Here are 10 crystals that contain zinc, each with its formation energy and mean nearest-neighbour distance. None of these numbers is measured. They come from PET-MAD-S 1.6 calculations that I ran in UPET 0.3.1.

```
crystal	structure	formation energy (eV/atom)	mean nearest-neighbour distance (Å)
ZnCdSn6Te8	I4/mmm	-0.2756	3.0533
KZn2Ga	F-43m	0.2899	3.0356
K4ZnP2	R-3m	-0.5412	2.8248
Zn3Te2Se	C2/m	-0.3366	2.6840
LiZn5	P-62m	-0.1501	2.6576
Ti3TaZn2Si2	Cmcm	-0.4069	2.6546
Zn3HgTe2Se2	P3m1	-0.5535	2.5562
Zn2Hg2TeSe2S	P3m1	-0.4822	2.5080
MgZn2CdSe4	P-42m	-0.9790	2.5033
K2ZnCl2F2	I4/mmm	-2.2870	2.2515
```

Of all the crystals in the table, ZnCdSn6Te8 has the largest mean nearest-neighbour distance, 3.0533 Å. The smallest mean nearest-neighbour distance, 2.2515 Å, belongs to K2ZnCl2F2. The formation energy and the mean nearest-neighbour distance largely move in step: the higher the one, the larger the other, as a rule. The tendency does not hold for LiZn5 compared with K4ZnP2. Although the formation energy of LiZn5 is higher (−0.1501 eV/atom against −0.5412 eV/atom), its mean nearest-neighbour distance, 2.6576 Å, is smaller than the 2.8248 Å of K4ZnP2.